**Computed net spin moment per atom, density of states near the Fermi level and degree of spin polarisation near the Fermi level of crystals that contain cobalt**

We calculated the net spin moment per atom, density of states near the Fermi level and degree of spin polarisation near the Fermi level of 10 crystals that contain cobalt. The method was PBEsol, and the program was FLEUR. The results fill the table below.

```
crystal,net moment per atom (μB),DOS within 0.2 eV of the Fermi level (states/eV per atom),degree of spin polarisation (%)
Fe4Co5Pt (Cmmm),1.933,0.95,63
MnCo7 (P4/mmm),1.343,1.46,20
Co7Rh3 (P3m1),1.231,1.05,20
ScCo5 (P6/mmm),1.129,1.48,73
Mn2CoSb (F-43m),1.002,0.79,96
AlCo (R-3m),0.294,0.94,23
CoAg2Sn (F-43m),0.209,0.72,40
Al4Co2NiAg (Pmmm),0.120,0.43,3
LaMnCoSi2 (I-4m2),0.100,0.76,24
CoSi2 (P4/mmm),0.039,0.57,21
```

There is a clear trend. A higher density of states near the Fermi level tends to come with a larger net spin moment per atom. A few crystals may break it. Not every crystal fits. ScCo5 has a higher density of states near the Fermi level than Fe4Co5Pt, 1.48 states/eV per atom against 0.95 states/eV per atom. Yet its net spin moment per atom is smaller, 1.129 μB against 1.933 μB. Fe4Co5Pt and AlCo have nearly the same density of states near the Fermi level, 0.95 states/eV per atom and 0.94 states/eV per atom. Their net spin moment per atom differs clearly, though: 1.933 μB against 0.294 μB.